**Crystals that contain cadmium: effective hole mass and density**

The following 12 crystals that contain cadmium were calculated with PBEsol in the unnamed code, and the table gives their effective hole mass and density. It is not shown here that all of these crystals are obtainable. Several may exist only on paper.

```
crystal              hole mass (mₑ)  density (g/cm³)
MgCd3HgSe5 (Cm)                0.14            5.705
Zn3CdTe4 (P6_3mc)              0.21            5.786
ZnCdHgS3 (Imm2)                0.21            5.726
ZnCd3SeS3 (Imm2)               0.29            4.993
Mg3Zn2CdSe6 (P31m)             0.33            4.350
GaCd2AgS4 (I-42m)              0.38            4.833
MgCd5SeS5 (P31m)               0.38            4.592
CdCu2SiSe2S2 (Fmm2)            0.39            5.028
Zn3CdS4 (P3m1)                 0.47            4.424
Y2CdS4 (spinel)                0.49            4.029
Mg5Cd2O7 (C2/m)                1.48            5.161
CaCdBi4O12 (Pm)                2.22            7.603
```

CaCdBi4O12 has the highest density in this set (7.603 g/cm³). The lowest value is that of Y2CdS4 (4.029 g/cm³). The density and the effective hole mass show no consistent trend with respect to each other here. The 7 crystals that contain sulfur have a mean density of 4.804 g/cm³. For the others the mean is 5.721 g/cm³.